# Films that contain tin: surface energy, band gap and ionisation energy

This table holds calculated surface energy, band gap and ionisation energy of 12 films that contain tin. Method: PBE, program: Quantum ESPRESSO.

```
crystal	crystal structure	film	surface energy (J/m²)	band gap (eV)	ionisation energy (eV)
Sr2HfSnO6(100)	I4/m	11.5 Å	1.10	2.671	6.003
HfSnO4(001)	P2_1/c	5.4 Å	1.21	2.337	6.854
Ba2SnO4(001)	I4/mmm	6.7 Å	0.48	2.153	3.583
Sn2Pb3Se3S2(11-20)	R-3m	4.3 Å	0.14	1.437	4.747
SnPbO2(11-20)	R3m	7.6 Å	-0.16	1.399	4.619
GeSnTeS(010)	Cm	4.2 Å	0.16	1.085	4.861
GeSnO4(100)	Cmmm	6.5 Å	0.79	1.079	8.113
GeSnTeSe(11-20)	R3m	8.5 Å	0.20	0.761	4.779
TiSnS4(110)	Imma	7.6 Å	0.25	0.622	6.200
Sn2Pb3SeS4(11-20)	R3m	6.4 Å	0.37	0.522	4.369
BeSnAs2(11-20)	R3m	8.0 Å	0.58	0.398	4.906
AgSnSe2(11-20)	R-3m	8.1 Å	0.27	0.370	5.043
```

The band gap is largest for Sr2HfSnO6(100), at 2.671 eV, and smallest for AgSnSe2(11-20), at 0.370 eV. The band gap does not follow the surface energy in any clear way here. Averaged over the 5 crystals that contain oxygen, the band gap is 1.928 eV. The remaining crystals average 0.742 eV.